The table below lists the change in volume per atom and distance to the site's neighbours of 9 yttrium-doped crystals, all calculated with PBEsol in the unnamed plane-wave code.

```json
[
  {"crystal": "Sc4Zn2CuIr", "crystal structure": "R-3m", "defect": "Y-doped, cell of 32 atoms", "change in volume (%)": 1.4, "mean distance to neighbours (Å)": 2.9030},
  {"crystal": "VO2", "crystal structure": "P4_2/mnm", "defect": "Y-doped, cell of 24 atoms", "change in volume (%)": 5.6, "mean distance to neighbours (Å)": 2.1833},
  {"crystal": "LuH2", "crystal structure": "fluorite", "defect": "Y-doped, cell of 24 atoms", "change in volume (%)": 1.5, "mean distance to neighbours (Å)": 2.2018},
  {"crystal": "InSb", "crystal structure": "zinc blende", "defect": "Y-doped, cell of 32 atoms", "change in volume (%)": 1.2, "mean distance to neighbours (Å)": 2.9578},
  {"crystal": "Hf3N2O3", "crystal structure": "Cmcm", "defect": "Y-doped, cell of 32 atoms", "change in volume (%)": 1.6, "mean distance to neighbours (Å)": 2.2424},
  {"crystal": "ThBiSe", "crystal structure": "P4/nmm", "defect": "Y-doped, cell of 24 atoms", "change in volume (%)": -0.3, "mean distance to neighbours (Å)": 3.1909},
  {"crystal": "MgO2", "crystal structure": "Pa-3", "defect": "Y-doped, cell of 48 atoms", "change in volume (%)": 2.8, "mean distance to neighbours (Å)": 2.2392},
  {"crystal": "Pd", "crystal structure": "fcc", "defect": "Y-doped, cell of 27 atoms", "change in volume (%)": 2.1, "mean distance to neighbours (Å)": 2.7800},
  {"crystal": "ZrSiO4", "crystal structure": "I4_1/amd", "defect": "Y-doped, cell of 48 atoms", "change in volume (%)": 1.5, "mean distance to neighbours (Å)": 2.3005}
]
```

As a rule, a larger distance to the site's neighbours tends to come with a smaller change in volume per atom in this table, though not in every case. Compare Y-doped Pd and Y-doped LuH2. Y-doped Pd has the larger distance to the site's neighbours, 2.7800 Å against 2.2018 Å. But its change in volume per atom, 2.1 %, is larger than the 1.5 % of Y-doped LuH2. The largest change in volume per atom in the table belongs to Y-doped VO2 (5.6 %). The smallest belongs to Y-doped ThBiSe (-0.3 %).